# A survey of crystals of space group R-3m: computed effective hole mass, volume per atom and minimum direct gap

The following table reports calculated values of the effective hole mass, volume per atom and minimum direct gap for 9 crystals of space group R-3m, obtained at the r2SCAN level in the unnamed plane-wave code. The mean atomic mass requires no calculation, since it is fixed by the formula of each crystal.

```
crystal,hole mass (mₑ),volume per atom (Å³),minimum direct gap (eV),mean atomic mass (u)
Cs2Sn2O3,0.27,26.2,1.30,79
CdPbSe2,0.40,26.0,0.98,119
LiAgCl2,1.07,19.2,3.57,46
Na2HCl,2.18,18.4,4.70,21
Sc4InN5,0.40,11.6,1.79,36
ZnGeO2,0.67,11.4,0.92,43
YSc2Al2N5,0.45,10.8,1.84,30
MgZn3C4N8,0.69,10.7,3.05,24
Al4InN5,0.65,9.1,3.84,29
```

In most of these crystals a higher mean atomic mass is matched by a smaller minimum direct gap, although this holds as a tendency rather than a rule. One pair that goes against it is Cs2Sn2O3 and ZnGeO2. Although Cs2Sn2O3 has the higher mean atomic mass, 79 u compared with 43 u, its minimum direct gap of 1.30 eV is larger than the 0.92 eV of ZnGeO2. The largest minimum direct gap in the set belongs to Na2HCl (4.70 eV), and the smallest to ZnGeO2 (0.92 eV).